# Calculated defect formation energy and maximum gap near the Fermi level of point defects in crystals that contain scandium

Listed below are 16 point defects in crystals that contain scandium together with their defect formation energy and maximum gap near the Fermi level. These quantities were computed at the r2SCAN level, and the unnamed code was used for all calculations.

```
crystal     crystal structure                                               defect  defect formation energy (eV)  max. gap near the Fermi level (eV)
Y2Sc4O9                    R3            Y vacancy (7-fold site), cell of 59 atoms                         13.41                               3.601
YScInN3                  P3m1                   Y-on-Sc antisite, cell of 24 atoms                          0.43                               1.514
ScZn3GaO6                 R3m            O vacancy (site 3 of 6), cell of 32 atoms                          4.60                               1.213
Sc3InN4                  R-3m                         In vacancy, cell of 31 atoms                          5.51                               1.332
ScAlIn3N5                 R3m            N vacancy (site 2 of 5), cell of 29 atoms                          2.01                               1.133
Sc3GaO6                   R-3                  Sc-on-Ga antisite, cell of 40 atoms                         −4.45                               4.764
ScAlN2                 P4/mmm                     N interstitial, cell of 33 atoms                          1.59                               0.404
ScGaO3                     Cm  O vacancy (next to 1 Ga and 3 Sc), cell of 29 atoms                          6.13                               2.361
Sc2GaIn2N5                 Cm    In-on-Sc antisite (site 1 of 2), cell of 30 atoms                          4.53                               1.928
ScZrTaO6               P4_2nm                         Ta vacancy, cell of 35 atoms                         18.89                               2.429
YSc5In2N8                 R3m    Sc-on-In antisite (site 2 of 2), cell of 48 atoms                         −4.48                               0.990
ScAl2InN4                P3m1    Sc-on-Al antisite (site 2 of 2), cell of 32 atoms                         −0.85                               2.025
NaScNCl                   R3m                  Sc-on-Na antisite, cell of 52 atoms                          0.55                               3.144
ScInN2                 P4/mmm  N vacancy (next to 4 In and 2 Sc), cell of 31 atoms                          2.40                               0.840
Ba2ScTaO6              P4/mmm                  Sc-on-Ba antisite, cell of 30 atoms                          0.89                               2.619
Sc5InN6                  P2/m    In-on-Sc antisite (site 2 of 3), cell of 24 atoms                          4.82                               1.114
```

Of all entries, the Ta vacancy in ScZrTaO6 shows the highest defect formation energy (18.89 eV) and the Sc-on-In antisite in YSc5In2N8 the lowest (−4.48 eV). The maximum gap near the Fermi level does not vary in any systematic way with the defect formation energy for these crystals. For the Sc-on-Ga antisite in Sc3GaO6 and the Sc-on-In antisite in YSc5In2N8, the defect formation energy is practically identical, at −4.45 eV and −4.48 eV, whereas the maximum gap near the Fermi level differs markedly, at 4.764 eV and 0.990 eV. The defects are considered in the neutral state, with energies given for exchange of atoms with the pure elements.